Calculated Debye temperature and density for crystals of 5 elements

For each of 10 crystals of 5 elements, the Debye temperature and density were calculated with PET-OMat-S, using UPET, and are entered in the table.

```
crystal         structure  elastic Debye temperature (K)  density (g/cm³)
AlIn3Cu2Au2Te8         C2                         172.86             6.22
MnCu2SnSe2S2      P-42_1m                         249.29             4.87
AlGa3SbAsP2            Pm                         341.31             4.35
AlGa2In5As2N6        Imm2                         360.19             5.95
HfW2SnN4O4             Cm                         398.13             7.67
Sr4Al3GaSi4H4        P3m1                         433.62             3.36
Hf2TaNb2CN4            Cm                         477.50            11.49
Sc3Al3In5BN12        P31m                         488.31             5.07
Zr2TaNbC2N2            Pm                         590.85             8.93
Mg3Si2Ge2SnN8          P1                         613.12             4.31
```

Range of density: from 3.36 g/cm³ for Sr4Al3GaSi4H4 up to 11.49 g/cm³ for Hf2TaNb2CN4. The Debye temperature does not follow the density in any obvious way across these crystals. Similar density, different Debye temperature: AlGa3SbAsP2 has 4.35 g/cm³ and 341.31 K, Mg3Si2Ge2SnN8 has 4.31 g/cm³ and 613.12 K.